Crystals that contain caesium: band gaps

The table lists the band gaps of 16 crystals that contain caesium, calculated with HSE06@PBE in GPAW. The crystal structures were relaxed beforehand with PBE. Unlike the other columns, the mean atomic mass is not a result of the calculations but of the formula.

| crystal | structure | band gap (eV) | mean atomic mass (u) |
|---|---|---|---|
| Cs2RbInF6 | Fm-3m | 7.35 | 58 |
| CsLaHf2O6 | Amm2 | 5.34 | 72 |
| CsRbSn2I6 | P4/mmm | 0.78 | 122 |
| Cs4RbBr2F3 | P4/mmm | 5.17 | 83 |
| Cs4Sb3As3 | Cm | 0.79 | 112 |
| Cs2HgO2 | I4/mmm | 3.61 | 100 |
| CsInCl2 | Cmcm | 2.67 | 80 |
| CsTlPtBr3Cl3 | R3m | 2.72 | 98 |
| CsGeI2Br | Pmm2 | 2.01 | 108 |
| Cs2RbCl3 | I4/mmm | 6.05 | 76 |
| Cs2CdHgCl6 | Fm-3m | 1.68 | 79 |
| CsAuSe | Cmcm | 2.56 | 136 |
| CsMgCl3 | P6_3/mmc | 6.46 | 53 |
| CsRbGa2S4 | C2 | 3.94 | 61 |
| Cs2RbPb3I9 | P-3m1 | 1.87 | 141 |
| CsTlIF2 | Imm2 | 2.76 | 100 |

- The band gap tends to be smaller where the mean atomic mass is higher.
- An exception: the mean atomic mass of Cs2HgO2 is higher than that of Cs2CdHgCl6 (100 u against 79 u), but its band gap is larger (3.61 eV against 1.68 eV).
- Range of the band gap: from 0.78 eV for CsRbSn2I6 to 7.35 eV for Cs2RbInF6.
- The 4 crystals that contain iodine have a mean band gap of 1.85 eV, the others one of 4.03 eV.